Crystals of space group R3c that contain oxygen: density and lattice parameter a

For 19 crystals of space group R3c that contain oxygen, the density and lattice parameter a were calculated with SevenNet-l3i5 in SevenNet and collected in the table below. Unlike the other columns, the mean atomic mass was derived from the formula rather than calculated.

| crystal | mean atomic mass (u) | density (g/cm³) | a (Å) |
|---|---|---|---|
| GaBiO3 | 65.34 | 8.7 | 5.582 |
| HfCdO3 | 67.78 | 8.6 | 5.593 |
| LuAlO3 | 49.99 | 8.0 | 5.236 |
| BiFeO3 | 62.56 | 8.0 | 5.634 |
| MgHfO3 | 50.16 | 7.2 | 5.304 |
| LiTaO3 | 47.18 | 7.2 | 5.209 |
| GaInO3 | 46.51 | 6.7 | 5.326 |
| ZnSnO3 | 46.42 | 6.6 | 5.345 |
| TiRuO3 | 39.39 | 6.3 | 5.027 |
| CoNiO3 | 33.12 | 6.0 | 4.916 |
| MnSnO3 | 44.33 | 6.0 | 5.457 |
| YGaO3 | 41.33 | 5.8 | 5.463 |
| YTiO3 | 36.95 | 5.0 | 5.509 |
| TiNiO3 | 30.91 | 4.9 | 5.081 |
| VFeO3 | 30.96 | 4.9 | 5.170 |
| VMnO3 | 30.78 | 4.7 | 5.227 |
| TiFeO3 | 30.34 | 4.6 | 5.191 |
| TiVO3 | 29.36 | 4.5 | 5.141 |
| LiNbO3 | 29.57 | 4.4 | 5.221 |

Of the crystals listed, BiFeO3 had the largest lattice parameter a, 5.634 Å, and CoNiO3 had the smallest lattice parameter a, 4.916 Å. The table showed a tendency for crystals of larger lattice parameter a to have a higher mean atomic mass. Not every crystal followed this tendency. YTiO3, with a lattice parameter a of 5.509 Å, had a larger lattice parameter a than LuAlO3 (5.236 Å), yet its mean atomic mass of 36.95 u was lower than the 49.99 u of LuAlO3.